## Films that contain silicon: work function and density of states near the Fermi level

The table lists 11 films that contain silicon together with their work function and density of states near the Fermi level, as calculated with LDA in VASP 6.6.1. Before these calculations, we relaxed all structures with r2SCAN.

| crystal | crystal structure | film | work function (eV) | DOS within 0.2 eV of the Fermi level (states/eV per atom) |
|---|---|---|---|---|
| NiSi(001) | P2_13 | 11.2 Å | 4.9 | 0.34 |
| MoSiC2(11-20) | P3m1 | 4.6 Å | 4.9 | 0.50 |
| IrSi2(111) | fluorite | 6.6 Å | 5.2 | 0.51 |
| TiSi2(110) | Fddd | 8.2 Å | 4.2 | 0.60 |
| TiTa2Si3Ge3(001) | C2 | 13.3 Å | 4.5 | 0.61 |
| CoNiSiGe(110) | Pmm2 | 8.9 Å | 5.0 | 0.61 |
| MoSiGe(010) | Fdd2 | 8.8 Å | 4.6 | 0.62 |
| Ti2SiGe(100) | C2/m | 8.7 Å | 4.0 | 0.74 |
| NbSi2(0001) | P6_222 | 8.8 Å | 4.2 | 0.80 |
| Hf3Si2(100) | P4/mbm | 10.5 Å | 4.1 | 0.91 |
| HfVSi(100) | P4/nmm | 7.2 Å | 4.3 | 0.94 |

IrSi2(111) comes out on top for work function with 5.2 eV, while Ti2SiGe(100) sits at the bottom with 4.0 eV. On the whole, the density of states near the Fermi level goes down as the work function goes up, although some crystals may not fit the trend. A case that breaks the pattern is MoSiGe(010) next to TiSi2(110). Its work function is larger, 4.6 eV compared with 4.2 eV, and still its density of states near the Fermi level is higher, 0.62 states/eV per atom compared with 0.60 states/eV per atom. The mean work function is 4.2 eV among the 3 crystals that contain titanium and 4.7 eV among those that don't.